### Calculated density, formation energy and lattice parameter a of crystals of space group P4mm that contain ruthenium

Listed here are density, formation energy and lattice parameter a for 9 crystals of space group P4mm that contain ruthenium. The values were obtained from calculations with PET-OMat-S in UPET.

| crystal | density (g/cm³) | formation energy (eV/atom) | a (Å) |
|---|---|---|---|
| Al3CoNiRu | 6.65 | -0.64 | 2.9578 |
| Ru4AsP | 9.85 | -0.11 | 3.8331 |
| GaCoCuRu | 9.66 | 0.06 | 2.9746 |
| Ru4SbP | 9.93 | 0.02 | 3.9018 |
| Ru4BiP | 10.92 | 0.25 | 3.8872 |
| NbAlCoRu | 8.23 | -0.42 | 3.0718 |
| Al5Ni2IrRu2 | 8.26 | -0.72 | 2.9969 |
| TiRu2WN2 | 10.60 | 0.13 | 3.0408 |
| Ti2Al3AgRu4 | 7.83 | -0.60 | 3.0720 |

At the top of the range in formation energy stands Ru4BiP with 0.25 eV/atom. At the bottom stands Al5Ni2IrRu2 with -0.72 eV/atom. Crystals with a higher formation energy mostly have a higher density as well. One exception is given by Ti2Al3AgRu4 and Al5Ni2IrRu2, with values of formation energy of -0.60 eV/atom and -0.72 eV/atom and values of density of 7.83 g/cm³ and 8.26 g/cm³. Here the crystal with the higher formation energy, Ti2Al3AgRu4, has the lower density. The formation energy increases steadily down the group in the series Ru4AsP -0.11 eV/atom, Ru4SbP 0.02 eV/atom, Ru4BiP 0.25 eV/atom, in which only one element is varied.